Effective electron mass, formation energy and band gap across crystals of space group Amm2

Logged here are 6 crystals of space group Amm2 with their effective electron mass, formation energy and band gap, computed at the PBE level using VASP.

```
crystal	electron mass (mₑ)	formation energy (eV/atom)	band gap (eV)
Zr2HfPb3O9	0.4	-2.529	2.69
Li8TiGeO8	1.0	-2.226	4.46
ZrGa2WO8	1.0	-2.134	3.24
Rb3KHg2O4	0.7	-1.048	2.02
Rb6SbPTe8	0.7	-0.639	0.43
AlIn3P4	0.1	-0.314	0.93
```

There is a general tendency in the table for a larger band gap to go with a lower formation energy, although it does not hold for every pair. It does not hold for Li8TiGeO8 against Zr2HfPb3O9: band gap 4.46 eV against 2.69 eV, but formation energy -2.226 eV/atom against -2.529 eV/atom, so the formation energy of Li8TiGeO8 is higher. Band gap runs from 0.43 eV for Rb6SbPTe8 up to 4.46 eV for Li8TiGeO8.

Band gaps calculated with PBE are usually smaller than measured ones.